The following table gathers calculated maximum zone-centre phonon frequency without LO shift and formation energy for 9 crystals that contain oxygen. The calculations were performed in SevenNet at the SevenNet-0+D3(BJ) level. The mean atomic mass requires no calculation, being determined by the composition.

```json
[
  {"crystal": "Si3SnO8", "structure": "P3", "max. phonon at Γ, no LO shift (cm⁻¹)": 1188.69, "mean atomic mass (u)": 27.58, "formation energy (eV/atom)": -2.46},
  {"crystal": "Sn3CO8", "structure": "C2", "max. phonon at Γ, no LO shift (cm⁻¹)": 1123.20, "mean atomic mass (u)": 41.34, "formation energy (eV/atom)": -1.46},
  {"crystal": "BaLi2MgP2O8", "structure": "P-3m1", "max. phonon at Γ, no LO shift (cm⁻¹)": 1069.89, "mean atomic mass (u)": 26.10, "formation energy (eV/atom)": -2.66},
  {"crystal": "HfSi2GeO8", "structure": "Cmm2", "max. phonon at Γ, no LO shift (cm⁻¹)": 895.06, "mean atomic mass (u)": 36.27, "formation energy (eV/atom)": -2.60},
  {"crystal": "SrCaZr2O6", "structure": "Cmmm", "max. phonon at Γ, no LO shift (cm⁻¹)": 762.24, "mean atomic mass (u)": 40.61, "formation energy (eV/atom)": -3.31},
  {"crystal": "SrZr2PbO6", "structure": "Cmmm", "max. phonon at Γ, no LO shift (cm⁻¹)": 751.28, "mean atomic mass (u)": 57.33, "formation energy (eV/atom)": -2.93},
  {"crystal": "HfGeO4", "structure": "I4_1/a", "max. phonon at Γ, no LO shift (cm⁻¹)": 742.53, "mean atomic mass (u)": 52.52, "formation energy (eV/atom)": -2.74},
  {"crystal": "Sr2TiPbO6", "structure": "I4/m", "max. phonon at Γ, no LO shift (cm⁻¹)": 739.41, "mean atomic mass (u)": 52.63, "formation energy (eV/atom)": -2.53},
  {"crystal": "Ba3Zr2HfO9", "structure": "P4/mmm", "max. phonon at Γ, no LO shift (cm⁻¹)": 735.10, "mean atomic mass (u)": 61.13, "formation energy (eV/atom)": -3.41}
]
```

The maximum zone-centre phonon frequency without LO shift is highest for Si3SnO8, with 1188.69 cm⁻¹, and lowest for Ba3Zr2HfO9, with 735.10 cm⁻¹. In most cases, the crystal with the higher maximum zone-centre phonon frequency without LO shift of a given pair is the one with the lower mean atomic mass. Compare Sn3CO8 with HfSi2GeO8. With 1123.20 cm⁻¹ against 895.06 cm⁻¹, Sn3CO8 has a higher maximum zone-centre phonon frequency without LO shift, yet its mean atomic mass of 41.34 u is higher than the 36.27 u of HfSi2GeO8. Although the maximum zone-centre phonon frequency without LO shift of SrCaZr2O6, 762.24 cm⁻¹, is close to that of SrZr2PbO6, 751.28 cm⁻¹, their mean atomic masses differ markedly, at 40.61 u and 57.33 u.